This table lists the defect formation energy, outward shift of the neighbours and maximum shift of a host atom of 9 zinc vacancies. The values were calculated with MACE-MPA-0 in MACE 0.3.16.

| crystal | crystal structure | defect | defect formation energy (eV) | mean outward shift of neighbours (Å) | max. shift of a host atom (Å) |
|---|---|---|---|---|---|
| Zn4HgTe5 | R3m | Zn vacancy (site 4 of 4), cell of 29 atoms | 1.8 | -0.073 | 0.2 |
| ZnSb2O6 | P4_2/mnm | Zn vacancy, cell of 35 atoms | 5.9 | 0.014 | 0.1 |
| ZnCd3O4 | P-43m | Zn vacancy, cell of 31 atoms | 4.9 | 0.490 | 0.5 |
| ZnBeO2 | I-42d | Zn vacancy, cell of 31 atoms | 4.5 | 0.139 | 0.1 |
| MgZn3O4 | I-42m | Zn vacancy (site 2 of 2), cell of 31 atoms | 4.5 | 0.175 | 0.2 |
| MgZn4SeS4 | R3m | Zn vacancy (site 1 of 4), cell of 29 atoms | 3.3 | -0.120 | 0.2 |
| MgZn4O5 | R3m | Zn vacancy (site 4 of 4), cell of 29 atoms | 4.7 | 0.221 | 0.2 |
| MgZn2O3 | Cm | Zn vacancy (site 1 of 4), cell of 23 atoms | 4.8 | 0.178 | 0.2 |
| Zn2Ni2SbAs | P4mm | Zn vacancy, cell of 23 atoms | 0.6 | -0.094 | 0.3 |

In most cases, a larger outward shift of the neighbours goes with a higher defect formation energy. One exception can be seen when the Zn vacancy in MgZn4O5 is compared with the Zn vacancy in ZnSb2O6. The Zn vacancy in MgZn4O5 has the larger outward shift of the neighbours, 0.221 Å against 0.014 Å. But its defect formation energy is lower, 4.7 eV against 5.9 eV.

A mean defect formation energy of 4.9 eV is found for the 6 crystals that contain oxygen. The remaining crystals give a mean of 1.9 eV. The defect formation energy ranges from 0.6 eV for the Zn vacancy in Zn2Ni2SbAs to 5.9 eV for the Zn vacancy in ZnSb2O6.

The defects are neutral. Their energies are for atoms exchanged with the pure elements.